Calculations with r2SCAN+D3(BJ) in GPAW supply the lattice parameter a and density of states near the Fermi level of the 9 crystals of space group P3m1 that contain sulfur shown below. The present calculations say nothing about whether each of these crystals can be made, and a number of them remain hypothetical.

| crystal | a (Å) | DOS within 0.2 eV of the Fermi level (states/eV per atom) |
|---|---|---|
| Hf2TeSeS2 | 3.64 | 0.208 |
| VReTe3S | 3.49 | 0.968 |
| TiSeS | 3.47 | 0.167 |
| TaReTe2S2 | 3.45 | 0.747 |
| TiWTe2S2 | 3.42 | 0.287 |
| TaMoTe2S2 | 3.42 | 0.531 |
| HfWSe2S2 | 3.41 | 0.140 |
| TaNbSeS3 | 3.36 | 0.834 |
| TaWSe3S | 3.34 | 0.440 |

Within this set of crystals, the lattice parameter a shows no evident dependence on the density of states near the Fermi level. The largest lattice parameter a in the table belongs to Hf2TeSeS2 (3.64 Å). The smallest is that of TaWSe3S (3.34 Å). The 4 crystals that contain tantalum have a mean lattice parameter a of 3.39 Å, while the remaining crystals have a mean of 3.49 Å.